## Mean nearest-neighbour distance and band gap in a set of single layers that contain selenium

This table covers mean nearest-neighbour distance and band gap for 13 single layers that contain selenium. The numbers come from calculations. They were run in SIESTA with PW91.

```
crystal    mean nearest-neighbour distance (Å)  band gap (eV)
W2MoSe2S4                               2.4569          1.596
Si3GeSe7S                               2.4851          0.000
MoSeS                                   2.4873          0.000
VSnSe2S2                                2.5029          0.000
TiSe2                                   2.5833          0.000
GeSe                                    2.5846          1.286
GeSe2                                   2.6193          0.000
SnSeS                                   2.6831          0.951
ZrSe2                                   2.7116          0.550
GePb3Se7S                               2.7303          0.000
SbAsTeSe2                               2.8310          0.717
InSbTeSe2                               2.8651          0.685
SbAsTe2Se                               2.9123          0.647
```

Sort the crystals by mean nearest-neighbour distance. The band gap then shows no clear order. TiSe2 and GeSe are close in mean nearest-neighbour distance, with 2.5833 Å and 2.5846 Å. They differ clearly in band gap. The values are 0.000 eV and 1.286 eV.